### The change in volume per atom, distance to the site's neighbours and substitution energy of point defects in crystals that contain chlorine

For 13 point defects in crystals that contain chlorine, the table gives the change in volume per atom, distance to the site's neighbours and substitution energy as calculated with PET-OMat-S in UPET.

```
crystal,crystal structure,defect,change in volume (%),mean distance to neighbours (Å),substitution energy (eV)
ScAlCl6,R-3,"Ge-doped, cell of 32 atoms",2.858,2.521,3.17
Na3ClO,Pm-3m,"Br-doped, cell of 40 atoms",0.622,3.238,0.42
K3I2Cl,P-3m1,"Te-doped, cell of 24 atoms",0.136,3.507,2.26
Hg3S2Cl2,I2_13,"As-doped, cell of 28 atoms",1.812,2.538,0.88
Zr2Ge2PCl,P4mm,"Sn-doped, cell of 24 atoms",1.963,2.827,0.84
K2NaCl3,P-3m1,"Hg-doped, cell of 24 atoms",2.971,3.128,3.38
Ca2SnPCl3,P4/mmm,"Se-doped, cell of 28 atoms",2.539,3.015,-0.76
RbCl,R-3m,"Se-doped, +1% biaxial strain in the (111) plane, cell of 32 atoms",0.988,3.506,3.15
NaMnCl3,R-3,"Fe-doped, cell of 30 atoms",-0.782,2.507,1.37
Mg2PCl,R3m,"Te-doped, +1.2% biaxial strain in the (0001) plane, cell of 28 atoms",4.652,2.823,1.45
Li2BrCl,Imma,"I-doped, cell of 32 atoms",2.237,2.838,0.96
ScCu2N2Cl,P-6m2,"Zr-doped, cell of 24 atoms",0.763,2.256,-0.58
LiCl,Immm,"S-doped, +1.5% biaxial strain in the (110) plane, cell of 54 atoms",1.328,2.350,2.53
```

In this table, the substitution energy and the change in volume per atom show no clear connection. Averaged over the 3 crystals that contain phosphorus, the substitution energy is 0.51 eV, against 1.75 eV for the rest.

Energies are for neutral defects whose atoms are exchanged with the pure elements.